Calculated formation energy and lattice parameter c across crystals of space group P2_1/m that contain copper

Calculations with PBEsol in VASP supplied the formation energy and lattice parameter c shown here for 8 crystals of space group P2_1/m that contain copper. The mean atomic mass needs no calculation beyond the formula itself.

| crystal | formation energy (eV/atom) | mean atomic mass (u) | c (Å) |
|---|---|---|---|
| Cu2Pt | -0.113 | 107.4 | 6.388 |
| Al2CuAu | -0.268 | 78.6 | 6.316 |
| NiCu2Ag | 0.139 | 73.4 | 8.496 |
| Ti2AlCu | -0.205 | 46.6 | 7.973 |
| CuPd2Sn | -0.395 | 98.8 | 5.490 |
| MgCuO2 | -1.640 | 30.0 | 7.474 |
| CuAg2Sn | -0.003 | 99.5 | 6.012 |
| CuAg | 0.082 | 85.7 | 6.860 |

As a rule, though not always, the entries with a larger lattice parameter c show a lower mean atomic mass. Consider Cu2Pt and CuPd2Sn. Although the lattice parameter c of Cu2Pt is larger (6.388 Å against 5.490 Å), its mean atomic mass is higher: 107.4 u against 98.8 u. Among all entries, NiCu2Ag shows the largest lattice parameter c (8.496 Å) and CuPd2Sn the smallest (5.490 Å).